### Shear modulus and longitudinal speed of sound of crystals of four elements

The table lists shear modulus and longitudinal speed of sound for 19 crystals of four elements, calculated with PET-OMat-S in UPET 0.3.1.

```
crystal              shear modulus (GPa)  longitudinal speed of sound (km/s)
Mg3Hg3Te5Se (P3m1)                    13                                3.06
K2NaAlAs2 (Ibam)                      14                                3.83
Cd2GeSnAs4 (P1)                       19                                3.68
Al3GaIn2Sb6 (P3m1)                    23                                3.95
InNi3AuBi (P3m1)                      24                                3.50
AlIn3SbAs3 (R3m)                      24                                3.97
ZnFe2HgSb4 (P-3m1)                    31                                3.70
Li2V3MnO8 (R3m)                       34                                6.43
GaInSbN (P4/mmm)                      34                                4.08
MnFeCoPd (P4mm)                       51                                5.13
CoNiMoSi3 (R3m)                       63                                6.50
Ti4NiPt3Si4 (P-43m)                   76                                5.71
MnCoNiPt (P4/mmm)                     90                                4.85
Fe2Ni4PtIr (Pmm2)                     97                                4.47
TaNbW2Si5 (Cm)                       113                                5.96
HfTiNb2N4 (P2/m)                     116                                6.96
ZrHfTaN3 (P3m1)                      116                                5.98
HfVWC2 (R3m)                         130                                5.82
Zr3HfAl4N8 (P-3m1)                   150                                8.05
```

As a rule, though not without exceptions, the longitudinal speed of sound is higher for crystals whose shear modulus is higher. The comparison of Fe2Ni4PtIr with Li2V3MnO8 runs against the tendency: the shear modulus of Fe2Ni4PtIr is higher (97 GPa against 34 GPa), whereas its longitudinal speed of sound is lower (4.47 km/s against 6.43 km/s). The mean longitudinal speed of sound is 6.70 km/s for the 4 crystals that contain hafnium and 4.59 km/s for all other entries.